The table below lists the shear modulus and elastic constant C44 of 11 crystals that contain silicon. All values were calculated with SevenNet-l3i5 in SevenNet.

\begin{tabular}{lrrr}
\hline
crystal & structure & shear modulus (GPa) & C44 (GPa) \\
\hline
MgSiN2 & I-42d & 97.9 & 164.48 \\
Si3Ge & P-4m2 & 44.2 & 50.93 \\
LiZrSiAs & P4/nmm & 48.6 & 49.81 \\
HfTiNiSi2 & I-4m2 & 30.3 & 47.52 \\
Ni4Si3Ge3 & P-6m2 & 23.0 & 45.70 \\
MgSiP2 & I-42d & 28.8 & 41.56 \\
Si7Ge5 & P3m1 & 41.0 & 37.87 \\
Co2Pt3Si10 & I4/mmm & 22.6 & 26.20 \\
SiGeSn2 & P-4m2 & 22.9 & 25.81 \\
ZrSi & rock salt & 39.7 & 14.92 \\
NiRuSi & half-Heusler & 10.8 & 7.75 \\
\hline
\end{tabular}

Of all crystals in the table, MgSiN2 has the highest shear modulus, 97.9 GPa, while NiRuSi has the lowest shear modulus, 10.8 GPa. When the crystals are compared in pairs, the one with the higher shear modulus usually also has the higher elastic constant C44. The trend does not hold everywhere. Compared with Ni4Si3Ge3, ZrSi has a higher shear modulus (39.7 GPa against 23.0 GPa), but its elastic constant C44 is lower (14.92 GPa against 45.70 GPa). A further exception is found for Si7Ge5 and HfTiNiSi2. The higher shear modulus is held by Si7Ge5 (41.0 GPa against 30.3 GPa), yet its elastic constant C44 is lower: 37.87 GPa compared with 47.52 GPa for HfTiNiSi2.